**Calculated change in volume per atom and distance to the site's neighbours for point defects in crystals that contain niobium**

We use UPET to calculate, with PET-MAD-S 1.6, the change in volume per atom and distance to the site's neighbours of 13 point defects in crystals that contain niobium. The table collects the results.

```
crystal   crystal structure                                           defect  change in volume (%)  mean distance to neighbours (Å)
NbWO4                  Cmmm                                            25% N                 1.354                            1.973
Ti3NbC2                Imm2                                         16.7% Ta                 0.623                            2.125
NbCrN                P4/nmm  25% Cu, −1.2% biaxial strain in the (001) plane                 0.158                            2.175
TaNbCN                 R-3m                        W-doped, cell of 32 atoms                -0.598                            2.206
Ta2NbN3                  Cm                                          5.56% C                 0.453                            2.221
HfNbC2               P4/mmm                       Ta-doped, cell of 32 atoms                -0.714                            2.232
NbMo2CN2               P3m1                        B-doped, cell of 24 atoms                 0.716                            2.234
NbMoCN                 P3m1                                            25% O                 0.586                            2.258
Nb2GaC             P6_3/mmc                        P-doped, cell of 32 atoms                 2.710                            2.348
Zr2NbN3               P-3m1                        F-doped, cell of 24 atoms                 1.370                            2.464
NbAl12                 Im-3                       Zn-doped, cell of 26 atoms                -0.452                            2.840
Nb3Ge                 Pm-3n                                           25% Ga                 0.203                            2.885
Nb3Sn                 Pm-3n                                         16.7% Zr                 2.878                            3.126
```

We see no clear link between the distance to the site's neighbours and the change in volume per atom here. The change in volume per atom ranges from -0.714 % for Ta-doped HfNbC2 to 2.878 % for Nb3Sn with 16.7% Zr.